# Computed density, effective electron mass, volume per atom and formation energy of selected crystals that contain aluminium

The density, effective electron mass, volume per atom and formation energy of 10 crystals that contain aluminium were obtained from PBEsol calculations performed with Quantum ESPRESSO and are collected in the table.

```
crystal            density (g/cm³)  electron mass (mₑ)  volume per atom (Å³)  formation energy (eV/atom)
Al2SiO5 (Pnma)               3.232               0.416                10.405                     -3.0102
KAlC2O6 (R-3)                2.714               1.307                11.386                     -2.0277
AlAuO3 (C2/c)                7.996               0.986                11.295                     -1.3820
Al2GaInN4 (P-42m)            5.173               0.208                11.819                     -0.8597
Al2In5N7 (C2)                6.244               0.076                13.793                     -0.4201
AlCuSe2 (I-42d)              4.862               0.108                21.214                     -0.5959
AlGaIn2S5O (Cm)              4.420               0.181                18.885                     -0.8559
YAl2Ga2InN6 (C2)             5.272               0.226                12.630                     -0.8806
Al3In2N5 (R3m)               5.111               0.165                12.367                     -0.7973
AlGaIn2S6 (R3)               4.401               0.105                19.573                     -0.6952
```

Where the formation energy is higher, the effective electron mass is mostly smaller. KAlC2O6 goes against this: its formation energy is higher than that of Al2SiO5 (-2.0277 eV/atom against -3.0102 eV/atom), yet its effective electron mass is larger (1.307 mₑ against 0.416 mₑ). Among the crystals listed, the effective electron mass is largest for KAlC2O6, at 1.307 mₑ, and smallest for Al2In5N7, at 0.076 mₑ.